The minimum optical phonon frequency and maximum zone-centre phonon frequency without LO shift of crystals of two elements

This table gives the minimum optical phonon frequency and maximum zone-centre phonon frequency without LO shift of 10 crystals of two elements. The figures were calculated, using PET-OMat-S within UPET.

| crystal | structure | min. optical phonon at Γ (cm⁻¹) | max. phonon at Γ, no LO shift (cm⁻¹) |
|---|---|---|---|
| AlMo3 | Fm-3m | 162 | 320 |
| Ni3Sb | Fm-3m | 160 | 225 |
| CoW15 | Pm-3m | 111 | 214 |
| Co3Ag | Pmmm | 110 | 252 |
| CoCu3 | Pmm2 | 107 | 260 |
| FeSb2 | Pnnm | 89 | 270 |
| Si9Sn | Imm2 | 76 | 493 |
| AlGa3 | I4/mmm | 53 | 175 |
| Co6Rh | Cmcm | −74 | 324 |
| CuRu | Cmmm | −91 | 242 |

The highest minimum optical phonon frequency in the table belongs to AlMo3, at 162 cm⁻¹, and the lowest to CuRu, at −91 cm⁻¹. We find no clear pattern linking the minimum optical phonon frequency to the maximum zone-centre phonon frequency without LO shift in this set. With maximum zone-centre phonon frequencies without LO shift of 320 cm⁻¹ and 324 cm⁻¹, AlMo3 and Co6Rh are close in this respect, yet the minimum optical phonon frequency is 162 cm⁻¹ for the one and −74 cm⁻¹ for the other.

Negative entries in the phonon table are imaginary frequencies. Where they appear, the structure is not stable as given.